Below are 13 point defects in crystals that contain copper with their maximum shift of a host atom and defect formation energy, each calculated with PBEsol using VASP 6.6.1.

```
crystal     crystal structure                                              defect  max. shift of a host atom (Å)  defect formation energy (eV)
Ga2CuAgSe4                I-4                    O interstitial, cell of 33 atoms                            0.6                        -0.461
Mg6CuSb                  Amm2                        Cu vacancy, cell of 31 atoms                            0.1                         0.291
TiAlCu6                  Pmm2                 Al-on-Ti antisite, cell of 32 atoms                            0.0                        -0.569
LaCuO2                   R-3m                        La vacancy, cell of 31 atoms                            0.3                        10.941
AlCu                   P2_1/m  Al-on-Cu antisite (12-fold site), cell of 32 atoms                            0.2                         0.942
CaCu5                  P6/mmm                 Cu-on-Ca antisite, cell of 36 atoms                            0.3                         1.228
AlCuO2               P6_3/mmc                        Al vacancy, cell of 31 atoms                            0.1                         9.690
TiCu4As2P2             P4/mmm                        Ti vacancy, cell of 35 atoms                            1.1                         3.154
CoCu5                    R-3m                 Cu-on-Co antisite, cell of 24 atoms                            0.0                         2.644
Al3Cu2Ir                 Cmmm   Cu-on-Al antisite (8-fold site), cell of 24 atoms                            0.1                         0.738
KCu3S2                   C2/m   S-on-Cu antisite (10-fold site), cell of 36 atoms                            1.7                         1.170
Cu2AuI3                  P3m1          Cu vacancy (site 2 of 4), cell of 35 atoms                            0.8                        -0.217
CuP2                   P2_1/c                    P interstitial, cell of 25 atoms                            1.3                         2.867
```

Mean maximum shift of a host atom: 0.1 Å for the 4 crystals that contain aluminium, 0.7 Å for the rest. Knowing the defect formation energy of a crystal in this table says little about its maximum shift of a host atom. The defects are neutral, and their energies are for atoms exchanged with the pure elements.